Consider the 7 crystals of two elements in the table below, whose Fermi velocity and formation energy have been obtained from r2SCAN+D3(BJ) calculations run in VASP 6.6.1.

```
crystal            mean Fermi velocity (×10⁵ m/s)  formation energy (eV/atom)
HgF (rock salt)                               5.9                       −0.93
TaSe2 (R3m)                                   2.8                       −0.92
TiTe2 (CdI2 type)                             4.1                       −0.83
MoN (WC type)                                 6.5                       −0.50
CuS (rock salt)                               7.8                       −0.24
BiS2 (CdI2 type)                              4.9                       −0.14
NaGe2 (CdI2 type)                             5.2                       −0.07
```

No clear connection between the Fermi velocity and the formation energy can be read from these values. The formation energy ranges from −0.93 eV/atom for HgF up to −0.07 eV/atom for NaGe2.